Films with (11-20) faces that contain nitrogen compared by electron affinity and minimum direct gap

Here we compare electron affinity and minimum direct gap for 9 films with (11-20) faces that contain nitrogen. The values come from calculations with SCAN, run in VASP 6.6.1. All structures come from an earlier relaxation with PBEsol.

```json
[
  {"crystal": "GaInN2(11-20)", "crystal structure": "–", "film": "8 Å, In at the surface", "electron affinity (eV)": 4.623, "minimum direct gap (eV)": 1.01},
  {"crystal": "CdSiN2(11-20)", "crystal structure": "R3m", "film": "9.4 Å", "electron affinity (eV)": 4.576, "minimum direct gap (eV)": 0.59},
  {"crystal": "AlGaIn2N4(11-20)", "crystal structure": "R3m", "film": "6.7 Å", "electron affinity (eV)": 4.429, "minimum direct gap (eV)": 1.19},
  {"crystal": "MgGeN2(11-20)", "crystal structure": "P3m1", "film": "8.0 Å", "electron affinity (eV)": 4.096, "minimum direct gap (eV)": 1.03},
  {"crystal": "B2PN(11-20)", "crystal structure": "P3m1", "film": "8.6 Å", "electron affinity (eV)": 3.805, "minimum direct gap (eV)": 1.18},
  {"crystal": "Ga5In3Sb2N10(11-20)", "crystal structure": "–", "film": "8 Å, Sb at the surface", "electron affinity (eV)": 3.635, "minimum direct gap (eV)": 1.58},
  {"crystal": "GaAlN2(11-20)", "crystal structure": "P3m1", "film": "9.4 Å", "electron affinity (eV)": 3.358, "minimum direct gap (eV)": 2.70},
  {"crystal": "AlN(11-20)", "crystal structure": "wurtzite", "film": "9.4 Å", "electron affinity (eV)": 2.588, "minimum direct gap (eV)": 3.51},
  {"crystal": "Sc3AlN4(11-20)", "crystal structure": "R-3m", "film": "6.2 Å", "electron affinity (eV)": 2.348, "minimum direct gap (eV)": 1.78}
]
```

AlN(11-20) has the largest minimum direct gap in the table, at 3.51 eV. CdSiN2(11-20) has the smallest minimum direct gap, at 0.59 eV. As a rule, a larger minimum direct gap goes with a smaller electron affinity. Some crystals may not follow it. Take GaInN2(11-20) and CdSiN2(11-20). GaInN2(11-20) has the larger minimum direct gap, 1.01 eV against 0.59 eV. But its electron affinity is larger, 4.623 eV against 4.576 eV. Split the table in two. The 4 crystals that contain aluminium average 2.29 eV in minimum direct gap, the others 1.08 eV.